### Surface energy, work function and density of states near the Fermi level of films that contain aluminium, a worked exercise

The table below lists the surface energy, work function and density of states near the Fermi level of 6 films that contain aluminium, all calculated with PBEsol in GPAW 26.7.0.

```
crystal          crystal structure    film  surface energy (J/m²)  work function (eV)  DOS within 0.2 eV of the Fermi level (states/eV per atom)
AlFeCo2(110)               Heusler   4.0 Å                  2.560               4.796                                                        1.1
Ti2AlCo4Ag(100)               Cmmm  15.1 Å                  2.517               4.553                                                        0.6
Al4CoRh2Ru(110)               P4mm   4.2 Å                  2.416               4.832                                                        1.1
Al3Cu(10-10)                 P-3m1   9.6 Å                  0.766               4.088                                                        0.3
AlCu(110)                   P4/mmm  18.0 Å                  1.203               4.534                                                        0.3
AlNiCu(11-20)                 P3m1   6.6 Å                  1.698               4.500                                                        0.8
```

As a general tendency, where the work function is larger, the surface energy is higher too. Compare Al4CoRh2Ru(110) with AlFeCo2(110): Al4CoRh2Ru(110) has the larger work function, 4.832 eV as against 4.796 eV, and yet its surface energy (2.416 J/m²) is lower than that of AlFeCo2(110) (2.560 J/m²). With work functions of 4.553 eV and 4.534 eV, Ti2AlCo4Ag(100) and AlCu(110) are close in work function. Their surface energies, however, are 2.517 J/m² and 1.203 J/m² respectively. No crystal in the table exceeds the surface energy of AlFeCo2(110), which is 2.560 J/m², and none falls below that of Al3Cu(10-10), which is 0.766 J/m². If we group together the 3 crystals that contain copper, their surface energies average 1.222 J/m². The other crystals average 2.498 J/m².